## Density of states near the Fermi level and maximum atomic spin moment of point defects in crystals that contain manganese

Listed below are 8 point defects in crystals that contain manganese with their density of states near the Fermi level and maximum atomic spin moment, as computed with SCAN in VASP 6.6.1. The crystal structures were relaxed beforehand with PBEsol, a different method from the one used for these values.

<table>
<tr><th>crystal</th><th>crystal structure</th><th>defect</th><th>DOS within 0.4 eV of the Fermi level (states/eV per atom)</th><th>max. spin moment of an atom (μB)</th></tr>
<tr><td>MnRhAs</td><td>P-62m</td><td>16.7% Cu</td><td>0.47</td><td>3.76</td></tr>
<tr><td>MnNi2Si</td><td>Heusler</td><td>Si vacancy, cell of 31 atoms</td><td>0.56</td><td>3.66</td></tr>
<tr><td>MnNi6Pd</td><td>P4/mmm</td><td>16.7% Zn</td><td>0.83</td><td>3.61</td></tr>
<tr><td>MnCo4Ni3</td><td>P-4m2</td><td>25% Fe</td><td>0.78</td><td>3.44</td></tr>
<tr><td>MnB2</td><td>P6/mmm</td><td>O interstitial, cell of 25 atoms</td><td>0.25</td><td>3.04</td></tr>
<tr><td>Mn3Ge</td><td>P6_3/mmc</td><td>Mn vacancy, cell of 23 atoms</td><td>0.67</td><td>2.87</td></tr>
<tr><td>MnS2</td><td>Pa-3</td><td>S vacancy, cell of 23 atoms</td><td>0.40</td><td>2.82</td></tr>
<tr><td>Mn3Fe4</td><td>R-3m</td><td>25% Co</td><td>0.91</td><td>2.40</td></tr>
</table>

Of the crystals listed, MnRhAs with 16.7% Cu has the largest maximum atomic spin moment (3.76 μB) and Mn3Fe4 with 25% Co the smallest (2.40 μB). Among the crystals listed, the density of states near the Fermi level gives no clear indication of the maximum atomic spin moment.